Density, mean nearest-neighbour distance and band gap for a set of crystals of space group Cm that contain nitrogen

Values of density, mean nearest-neighbour distance and band gap for 6 crystals of space group Cm that contain nitrogen are given below. They were calculated with SIESTA at the PBEsol level.

```
crystal     density (g/cm³)  mean nearest-neighbour distance (Å)  band gap (eV)
AlGa5AsN5             5.547                               1.9876           0.00
Ga3InAsPN2            5.532                               2.1095           0.00
In2AsN                6.196                               2.2998           0.00
Ga2AsN                5.759                               2.0985           0.34
ScAl2In3N6            5.351                               1.9957           1.25
Al2AsN                3.797                               2.0523           1.29
```

In most cases, the crystal with the larger band gap has the lower density. The tendency does not hold for Ga2AsN and Ga3InAsPN2. Here Ga2AsN has the larger band gap, 0.34 eV against 0.00 eV, but a higher density, 5.759 g/cm³ against 5.532 g/cm³. The 3 crystals that contain gallium have a mean band gap of 0.11 eV. The others have a mean of 0.85 eV.